**Values of densities for crystals of space group Fm-3m that contain ruthenium**

Calculations with PBE in VASP yield the densities of the 13 crystals of space group Fm-3m that contain ruthenium in the table. No calculation is needed for the mean atomic mass, which follows from the formula.

| crystal | mean atomic mass (u) | density (g/cm³) |
|---|---|---|
| PtRu3 | 125 | 14.1 |
| NbRu3 | 99 | 10.9 |
| AlRu3 | 83 | 9.8 |
| Cu3Ru | 73 | 9.5 |
| Zr6RuGe | 90 | 7.3 |
| RuB3 | 33 | 6.7 |
| RuSi3 | 46 | 5.6 |
| La2RuP6 | 63 | 5.6 |
| VRu2Si6 | 47 | 5.4 |
| RuP7 | 40 | 4.6 |
| RuSi6 | 39 | 4.3 |
| BeRuF6 | 28 | 3.7 |
| Li6Ru | 20 | 2.1 |

- At the extremes of density stand PtRu3 with 14.1 g/cm³ and Li6Ru with 2.1 g/cm³.
- Where the density is higher, the mean atomic mass is mostly higher too.
- An exception is RuB3: its density is higher than that of VRu2Si6 (6.7 g/cm³ against 5.4 g/cm³), yet its mean atomic mass is lower (33 u against 47 u).
- VRu2Si6 owes its lower density relative to RuB3 to the room its atoms take up: 14.47 Å³ per atom, compared with 8.33 Å³. Since density is mass per atom over volume per atom, this outweighs the heavier atoms.